## Reading a table of Fermi velocity and density for crystals of space group R-3m

We calculated the Fermi velocity and density of 7 crystals of space group R-3m with AM05, running the calculations in VASP. The table gathers the results. Unlike the other values, the mean atomic mass is simply worked out from the formula of each crystal.

\begin{tabular}{lrrr}
\hline
crystal & mean Fermi velocity (×10⁵ m/s) & mean atomic mass (u) & density (g/cm³) \\
\hline
ZrWC2 & 6.02 & 75 & 11.1 \\
TiWC2 & 6.00 & 64 & 10.6 \\
CaGe2 & 4.56 & 62 & 4.3 \\
AlInP2 & 5.81 & 51 & 4.7 \\
TiPd & 3.25 & 77 & 8.4 \\
HfWC2 & 6.25 & 97 & 14.6 \\
Ti2CO & 4.84 & 31 & 5.2 \\
\hline
\end{tabular}

Scanning the Fermi velocity column, you will find the largest value for HfWC2, at 6.25 ×10⁵ m/s, and the smallest for TiPd, at 3.25 ×10⁵ m/s. There is a tendency here, though not a strict law. A higher Fermi velocity generally goes with a higher density. AlInP2 and TiPd run against this tendency. AlInP2 has the higher Fermi velocity of the two (5.81 ×10⁵ m/s and 3.25 ×10⁵ m/s), while its density is lower (4.7 g/cm³ and 8.4 g/cm³). In TiWC2 6.00 ×10⁵ m/s, ZrWC2 6.02 ×10⁵ m/s, HfWC2 6.25 ×10⁵ m/s, a single element is replaced by the next one down its group each time, and the Fermi velocity goes up with each replacement.